Crystals that contain gallium: elastic constant C13, shear modulus and density

This screening covers 14 crystals that contain gallium. For each crystal, the elastic constant C13, shear modulus and density were computed at the MACE-MPA-0+D3(BJ) level using MACE.

| crystal | structure | C13 (GPa) | shear modulus (GPa) | density (g/cm³) |
|---|---|---|---|---|
| Ga8Te2Se3S3 | P3m1 | 16.1 | 19.5 | 4.767 |
| Ga7InSe8 | P3m1 | 12.4 | 19.8 | 5.065 |
| Ga2SeS | P-6m2 | 14.3 | 21.5 | 4.420 |
| AlGaIn3As5 | R3m | 37.0 | 23.0 | 5.161 |
| Ga2GeS | I-42d | 52.7 | 23.6 | 4.605 |
| AlGaPN | P3m1 | 57.7 | 40.9 | 3.845 |
| Y2GaInO6 | R3 | 109.0 | 59.7 | 5.843 |
| AlGaAu2O4 | R-3m | 92.1 | 61.9 | 9.809 |
| GaInO3 | R-3 | 113.5 | 74.6 | 6.811 |
| Lu2AlGaO6 | P-6m2 | 140.9 | 81.0 | 7.802 |
| Y2AlGa2N5 | R-3m | 102.8 | 84.7 | 6.207 |
| Al2GaInN4 | P-4m2 | 145.4 | 91.0 | 5.190 |
| Zn2Al3GaO8 | R-3m | 112.6 | 92.9 | 4.934 |
| Al5GaN6 | P3m1 | 90.5 | 108.5 | 3.768 |

The shear modulus of Al5GaN6 is the highest in this set, at 108.5 GPa. At the other end, Ga8Te2Se3S3 has a shear modulus of 19.5 GPa. There is a tendency for shear modulus and elastic constant C13 to move in the same direction. Crystals with a higher shear modulus mostly show a higher elastic constant C13. An example against the trend is Al5GaN6. Its shear modulus of 108.5 GPa exceeds the 74.6 GPa of GaInO3. Its elastic constant C13 of 90.5 GPa is nonetheless lower than that of GaInO3, which is 113.5 GPa. Splitting the table helps here. The 3 crystals that contain selenium average 20.3 GPa in shear modulus, and the rest average 67.4 GPa. Calculations of this kind do not show whether all of these crystals can be made. Some of them exist only on paper.